Table of distance to the site's neighbours, change in volume per atom and maximum gap near the Fermi level for point defects in crystals that contain antimony

For 10 point defects in crystals that contain antimony the distance to the site's neighbours, change in volume per atom and maximum gap near the Fermi level were computed with PBE+D3(BJ), using the unnamed plane-wave code, and the results are listed below.

```
crystal     crystal structure                                                                defect  mean distance to neighbours (Å)  change in volume (%)  max. gap near the Fermi level (eV)
Sb2SeSI2               P2_1/m                                                                25% Pb                           3.1160                   2.3                                 1.1
Sb2Se3                   Pnma                                             I-doped, cell of 40 atoms                           3.1431                   1.8                                 0.8
SbI3                      R-3  Ge-doped, −0.5% biaxial strain in the (0001) plane, cell of 32 atoms                           2.9094                  -0.7                                 1.9
Bi2Sb2Te5S                 Pm                                            As-doped, cell of 40 atoms                           2.8302                  -0.9                                 0.3
ScSbTeSe2                 R3m                                             S-doped, cell of 35 atoms                           2.4928                  -0.9                                 0.6
Sb2Te3                   R-3m                                            Mg-doped, cell of 35 atoms                           2.9697                  -0.9                                 0.3
BiSb3Te4S2                R3m                                             N-doped, cell of 30 atoms                           2.2758                  -1.9                                 0.6
BiSb3Te5Se                R3m                                             N-doped, cell of 40 atoms                           2.1672                  -1.9                                 0.3
BiSbTe2Se                  Cm                                            Mg-doped, cell of 30 atoms                           2.9405                  -2.2                                 0.2
Bi3SbTe6                   P1                                             P-doped, cell of 30 atoms                           2.7448                  -2.6                                 0.2
```

On the whole, the maximum gap near the Fermi level rises along with the change in volume per atom: where the change in volume per atom is larger, the maximum gap near the Fermi level is usually larger too. As-doped Bi2Sb2Te5S and N-doped BiSb3Te4S2 are a case where the trend breaks. Although As-doped Bi2Sb2Te5S has the larger change in volume per atom, at -0.9 % versus -1.9 %, its maximum gap near the Fermi level is smaller, at 0.3 eV versus 0.6 eV. Splitting the table helps here: the 7 crystals that contain tellurium average 0.4 eV in maximum gap near the Fermi level, the others 1.3 eV.